## Table of electron affinity, ionisation energy and band gap for films that contain indium

The electron affinity, ionisation energy and band gap given below were computed for 8 films that contain indium at the LDA level, with SIESTA used for all runs. Geometries were taken from a previous relaxation with r2SCAN.

```
crystal            crystal structure    film  electron affinity (eV)  ionisation energy (eV)  band gap (eV)
InN(10-10)                  wurtzite   9.2 Å                    4.90                   5.346            0.4
In2AsP(11-20)                    R3m   6.3 Å                    4.67                   5.224            0.6
ScInCu2O4(11-20)               P-3m1   8.1 Å                    4.14                   4.733            0.6
In2O3(001)                      C2/m  13.2 Å                    6.14                   6.747            0.6
Al2GaInN4(100)                   I-4   4.5 Å                    3.77                   4.660            0.9
Ga2InB2Sb5(11-20)                R3m   4.1 Å                    4.03                   5.159            1.1
Ga2In3As5(11-20)                 R3m   4.2 Å                    3.72                   5.323            1.6
InGaZnO4(11-20)                  R3m   6.6 Å                    4.97                   6.612            1.6
```

The highest ionisation energy in the table is found for In2O3(001) (6.747 eV), and the lowest ionisation energy for Al2GaInN4(100) (4.660 eV). On the whole, ionisation energy increases along with electron affinity: where the electron affinity is larger, the ionisation energy is usually higher too. An exception is found for ScInCu2O4(11-20) and Ga2In3As5(11-20): ScInCu2O4(11-20) has the larger electron affinity of the two (4.14 eV against 3.72 eV), yet its ionisation energy is lower (4.733 eV against 5.323 eV). Averaged over the 3 crystals that contain oxygen, the ionisation energy comes to 6.031 eV, while the other crystals give a mean of 5.142 eV. The ionisation energy of InN(10-10) (5.346 eV) and that of InGaZnO4(11-20) (6.612 eV) differ clearly, even though their electron affinity is almost the same (4.90 eV and 4.97 eV).